# Data brief: maximum atomic spin moments of crystals of space group Im-3m

Calculations with PBE in FLEUR gave the maximum atomic spin moments of 15 crystals of space group Im-3m, which are listed in the table. All structures were taken from prior relaxations with PBEsol. The mean atomic mass in the table was not a calculated result but followed from the formula.

```
crystal	mean atomic mass (u)	max. spin moment of an atom (μB)
Ti3Fe5	52.9	2.4
Ti4Al3Ru	46.7	0.0
Ti3Co5	54.8	0.8
Mn3AlIr4	120.1	3.3
Mn3AlPt4	121.5	3.7
Ti4Fe3Co	52.2	0.7
Mn3AlNi4	53.3	3.4
Al4CoNi3	42.9	0.6
Fe7Co	56.2	2.4
Co7Ru	64.2	1.9
Cu3Ru5	87.0	1.2
Ti4Al6Co7	45.1	0.5
Ni7Ru	64.0	0.9
Ti4FeCo3	53.0	0.8
Fe7Ru	61.5	2.4
```

Where the maximum atomic spin moment was larger, the mean atomic mass was usually higher too. Against this, Mn3AlNi4 had a larger maximum atomic spin moment than Cu3Ru5 (3.4 μB and 1.2 μB), while its mean atomic mass was lower (53.3 u and 87.0 u). The 3 crystals that contain manganese had a mean maximum atomic spin moment of 3.5 μB. The others had a mean of 1.2 μB. Of all entries, Mn3AlPt4 gave the largest maximum atomic spin moment (3.7 μB) and Ti4Al3Ru the smallest (0.0 μB).